What follows is a table of transverse speed of sound, longitudinal speed of sound and lattice parameter a for 9 crystals of space group Fm-3m that contain oxygen, all of it calculated with PET-OMat-S in UPET.

| crystal | transverse speed of sound (km/s) | longitudinal speed of sound (km/s) | a (Å) |
|---|---|---|---|
| Ba2MnWO6 | 3.0 | 5.37 | 8.34 |
| BaSrRu2O6 | 3.2 | 6.01 | 8.02 |
| Ba2TaRuO6 | 3.2 | 5.81 | 8.18 |
| Ba2MgTeO6 | 3.3 | 5.69 | 8.24 |
| La2TiFeO6 | 3.4 | 6.17 | 7.84 |
| Sr2FeOsO6 | 3.4 | 6.04 | 7.94 |
| Sr2VSbO6 | 3.4 | 6.48 | 8.05 |
| Sr2MnFeO6 | 3.9 | 6.56 | 7.81 |
| KBaV2O6 | 4.6 | 7.66 | 7.85 |

Of all the crystals in the table, Ba2MnWO6 has the largest lattice parameter a, 8.34 Å. The smallest lattice parameter a, 7.81 Å, belongs to Sr2MnFeO6. I see a general tendency for the longitudinal speed of sound to be lower when the lattice parameter a is larger. It is a tendency, not a law. Sr2VSbO6 and Sr2FeOsO6 break the pattern. With 8.05 Å, Sr2VSbO6 has the larger lattice parameter a (against 7.94 Å for Sr2FeOsO6), while its longitudinal speed of sound of 6.48 km/s is higher than the 6.04 km/s of Sr2FeOsO6. The 3 crystals that contain iron average 7.86 Å in lattice parameter a. The remaining ones average 8.11 Å.